### Computed mean nearest-neighbour distance and formation energy across crystals of space group I4_1/amd that contain silicon

Below are 8 crystals of space group I4_1/amd that contain silicon. For each, the table gives mean nearest-neighbour distance and formation energy, calculated with PET-OMat-S in UPET.

| crystal | mean nearest-neighbour distance (Å) | formation energy (eV/atom) |
|---|---|---|
| Si2Sn | 2.4798 | 0.15 |
| Si2Ge | 2.3905 | 0.02 |
| SrSi2 | 2.6111 | -0.37 |
| Pt4SiGe | 2.5096 | -0.55 |
| ThSi2 | 2.6479 | -0.62 |
| LaSi2 | 2.6229 | -0.66 |
| TiSiS4 | 2.1959 | -0.76 |
| HfSiS4 | 2.2174 | -0.99 |

Si2Sn has the highest formation energy in the table, at 0.15 eV/atom. HfSiS4 has the lowest formation energy, at -0.99 eV/atom. No clear link between mean nearest-neighbour distance and formation energy appears here.